Listed below are 8 crystals that contain tantalum with their density, mean nearest-neighbour distance and formation energy, as obtained from PBEsol calculations in Quantum ESPRESSO. The mean atomic mass is not a calculated result but follows directly from the chemical formula.

```
crystal     structure  density (g/cm³)  mean nearest-neighbour distance (Å)  formation energy (eV/atom)  mean atomic mass (u)
TaNbSb2          Imm2           10.393                                 2.77                       −0.11                129.34
TaAlAgIr        F-43m           13.490                                 2.73                       −0.27                127.01
Ta3Nb3AsP5         Cm            9.236                                 2.52                       −1.00                 87.61
Ta4W4SiCN4       C222           14.981                                 2.11                       −0.22                111.09
TaAgO3            R3c            9.350                                 2.06                       −2.03                 67.36
Ta5VN6          P-62m           13.153                                 2.04                       −1.34                 86.64
TaAlO4           Cmmm            7.270                                 1.94                       −2.96                 45.32
Ta3VO10            Pm            6.707                                 1.86                       −2.75                 53.84
```

- The highest density in the table is found for Ta4W4SiCN4 (14.981 g/cm³), the lowest for Ta3VO10 (6.707 g/cm³).
- For most crystals in the table, a higher density is accompanied by a higher formation energy.
- One deviation is found for TaAlAgIr and TaNbSb2. The density is 13.490 g/cm³ for TaAlAgIr and 10.393 g/cm³ for TaNbSb2, while the formation energy is −0.27 eV/atom and −0.11 eV/atom, so the formation energy of TaAlAgIr is lower despite its higher density.
- When the table is divided into the 3 crystals that contain oxygen and the rest, mean values of the density of 7.776 g/cm³ and 12.251 g/cm³ are found.